The table lists the band gap, ionisation energy, electron affinity and mean nearest-neighbour distance of 9 films with (110) faces, as calculated with PBEsol in the unnamed code.

| crystal | crystal structure | film | band gap (eV) | ionisation energy (eV) | electron affinity (eV) | mean nearest-neighbour distance (Å) |
|---|---|---|---|---|---|---|
| Sr2MgSb2(110) | Cmc2_1 | 9.2 Å | 0.79 | 3.12 | 2.340 | 2.9537 |
| MgO(110) | rock salt | 22.3 Å | 2.20 | 4.68 | 2.472 | 2.0779 |
| InCuSe2(110) | I-42d | 6.1 Å | 0.61 | 5.15 | 4.538 | 2.3986 |
| AlP(110) | zinc blende | 11.6 Å | 1.16 | 5.74 | 4.577 | 2.3433 |
| LiGe2N3(110) | Cmc2_1 | 9.6 Å | 2.44 | 5.75 | 3.302 | 1.8372 |
| Cd2SeS(110) | I-42d | 4.2 Å | 1.99 | 5.84 | 3.846 | 2.4778 |
| CdF2(110) | fluorite | 21.0 Å | 2.77 | 7.37 | 4.598 | 2.3061 |
| SnO2(110) | Pbcn | 3.7 Å | 1.71 | 7.71 | 5.997 | 1.9785 |
| SnSiO4(110) | C222_1 | 5.1 Å | 2.72 | 8.25 | 5.528 | 1.7048 |

Among the crystals listed, CdF2(110) has the largest band gap, at 2.77 eV, and InCuSe2(110) the smallest, at 0.61 eV. Crystals with a larger band gap tend to have a smaller mean nearest-neighbour distance. The tendency is not followed by Cd2SeS(110) and AlP(110). Although the band gap of Cd2SeS(110) is larger (1.99 eV against 1.16 eV), its mean nearest-neighbour distance is larger than that of AlP(110) (2.4778 Å against 2.3433 Å). CdF2(110) and LiGe2N3(110) constitute a further case that runs counter to the tendency. The band gap is larger for CdF2(110), at 2.77 eV versus 2.44 eV, whereas the mean nearest-neighbour distance is larger for CdF2(110) (2.3061 Å) than for LiGe2N3(110) (1.8372 Å). CdF2(110) and SnSiO4(110) are nearly alike in band gap (2.77 eV and 2.72 eV) yet differ clearly in mean nearest-neighbour distance (2.3061 Å and 1.7048 Å).